**Degrees of spin polarisation near the Fermi level of crystals that contain nickel**

The table summarizes the degrees of spin polarisation near the Fermi level computed for 10 crystals that contain nickel, using the PBEsol method as implemented in SIESTA 5.4.2. Prior to these calculations, all structures were relaxed with r2SCAN. Mean atomic masses were obtained from the formulae rather than from the calculations.

```json
[
  {"crystal": "NaNiO2 (C2/m)", "degree of spin polarisation (%)": 91.27, "mean atomic mass (u)": 28.4},
  {"crystal": "Ni4PdPt2 (R3m)", "degree of spin polarisation (%)": 71.97, "mean atomic mass (u)": 104.5},
  {"crystal": "ScNiO3 (R-3c)", "degree of spin polarisation (%)": 22.81, "mean atomic mass (u)": 30.3},
  {"crystal": "La2NiO4 (I4/mmm)", "degree of spin polarisation (%)": 16.30, "mean atomic mass (u)": 57.2},
  {"crystal": "Ga2NiO4 (I4/mmm)", "degree of spin polarisation (%)": 2.42, "mean atomic mass (u)": 37.4},
  {"crystal": "Sc2NiO4 (I4/mmm)", "degree of spin polarisation (%)": 36.05, "mean atomic mass (u)": 30.4},
  {"crystal": "In2NiO4 (I4/mmm)", "degree of spin polarisation (%)": 34.50, "mean atomic mass (u)": 50.3},
  {"crystal": "FeNi3 (Cu3Au type)", "degree of spin polarisation (%)": 57.31, "mean atomic mass (u)": 58.0},
  {"crystal": "Co3Ni3PtW (P-4m2)", "degree of spin polarisation (%)": 49.53, "mean atomic mass (u)": 91.5},
  {"crystal": "Y2NiO4 (I4/mmm)", "degree of spin polarisation (%)": 24.39, "mean atomic mass (u)": 42.9}
]
```

The degree of spin polarisation near the Fermi level and the mean atomic mass of the listed crystals do not appear to be correlated in any clear way. When the crystals are divided according to whether they contain oxygen, mean degrees of spin polarisation near the Fermi level of 32.53 % (for the 7 that do) and 59.60 % (for the others) are obtained. The upper end of the degree of spin polarisation near the Fermi level range is occupied by NaNiO2 (91.27 %) and the lower end by Ga2NiO4 (2.42 %). A steady decline in degree of spin polarisation near the Fermi level is observed along the series Sc2NiO4 36.05 %, Y2NiO4 24.39 %, La2NiO4 16.30 %, in which one element is exchanged for successively heavier members of the same group.